Calculated values of the maximum gap near the Fermi level and maximum atomic spin moment are reported for 10 point defects in crystals that contain oxygen. VASP 6.6.1 was used throughout, with TASK as the method. All calculations were performed on geometries previously relaxed with HSE06.

| crystal | crystal structure | defect | max. gap near the Fermi level (eV) | max. spin moment of an atom (μB) |
|---|---|---|---|---|
| SiO2 | P6_322 | Br-doped, cell of 36 atoms | 4.23 | 0.222 |
| Bi2SiO5 | Cmc2_1 | Sb-doped, cell of 32 atoms | 2.17 | 0.228 |
| KPH2O4 | Fdd2 | Si-doped, cell of 32 atoms | 7.65 | 0.425 |
| MgMoO4 | C2/m | V-doped, cell of 24 atoms | 3.77 | 0.444 |
| LiTaO3 | R3c | Sc-doped, cell of 70 atoms | 4.14 | 0.510 |
| Ti3Pb2O8 | C2/m | Sb-doped, cell of 26 atoms | 2.45 | 0.719 |
| CdSiSnO5 | C2/c | Cd vacancy, cell of 47 atoms | 3.25 | 0.790 |
| YTaO4 | C2/c | 25% Mo | 2.79 | 0.858 |
| In2O3 | R-3c | Cu-doped, cell of 30 atoms | 1.23 | 0.927 |
| Al2O3 | R-3c | Cu-doped, cell of 40 atoms | 6.71 | 0.979 |

When the maximum atomic spin moment is compared with the maximum gap near the Fermi level, no clear pattern emerges.